Consider the following 10 crystals that contain titanium. Their maximum atomic spin moment and density of states near the Fermi level were calculated using FLEUR MaX-R8.1 at the WC level, and the results are given in the table. Before these calculations were made, each structure was relaxed using r2SCAN. The mean atomic mass column is obtained from the formula alone, not from the computed results.

| crystal | structure | max. spin moment of an atom (μB) | DOS within 0.2 eV of the Fermi level (states/eV per atom) | mean atomic mass (u) |
|---|---|---|---|---|
| Ti2Cu5AgW2 | P4mm | 0.217 | 0.548 | 88.90 |
| Ba2TiRuO6 | P4/mmm | 0.494 | 0.377 | 51.96 |
| TiCu7 | Fm-3m | 0.474 | 0.721 | 61.59 |
| Ti2Nb2Cu5Ag | P4mm | 0.220 | 0.760 | 70.71 |
| Ti3VN4 | Pm-3m | 0.555 | 0.581 | 31.32 |
| Ti2Cu5AgMo2 | P4mm | 0.221 | 0.544 | 71.32 |
| Ti2Ta2Cu5Ag | P4mm | 0.226 | 0.718 | 88.32 |
| TiHg | P4/nmm | 0.230 | 1.042 | 124.23 |
| La2TiCoO6 | Fm-3m | 0.922 | 0.237 | 48.06 |
| TiCo | CsCl type | 0.867 | 1.062 | 53.40 |

The largest maximum atomic spin moment in the table belongs to La2TiCoO6, at 0.922 μB, and the smallest to Ti2Cu5AgW2, at 0.217 μB. As a general tendency, where the mean atomic mass is higher, the maximum atomic spin moment is smaller.

Compare TiHg with Ti2Nb2Cu5Ag: TiHg has the higher mean atomic mass, 124.23 u as against 70.71 u, and yet its maximum atomic spin moment (0.230 μB) is larger than that of Ti2Nb2Cu5Ag (0.220 μB). Averaged over the 4 crystals that contain silver, the maximum atomic spin moment comes to 0.221 μB, compared with 0.590 μB for the rest.